## Computed shear modulus, elastic constant C12 and minimum optical phonon frequency for a set of crystals of space group P4/mmm that contain chlorine

Calculated values of shear modulus, elastic constant C12 and minimum optical phonon frequency are given for 6 crystals of space group P4/mmm that contain chlorine. All calculations were carried out in MACE at the MACE-MPA-0+D3(BJ) level.

```
crystal     shear modulus (GPa)  C12 (GPa)  min. optical phonon at Γ (cm⁻¹)
CsBaBr2Cl                   6.8          2                              -37
CuAgCl2                     7.7         47                              -42
Cs2BaPbCl6                  8.8          7                              -52
CsRbPb2Cl6                  9.6         10                              -27
NaAgCl2                    12.4         34                               51
SrCaPCl                    30.3         31                               88
```

A tendency is seen for the minimum optical phonon frequency to be higher where the shear modulus is higher. An exception to this tendency is Cs2BaPbCl6: its shear modulus is higher than that of CsBaBr2Cl (8.8 GPa against 6.8 GPa), yet its minimum optical phonon frequency is lower (-52 cm⁻¹ against -37 cm⁻¹). Negative frequencies in the table above stand for imaginary phonon frequencies, and their presence means that the structure is not stable in the form considered.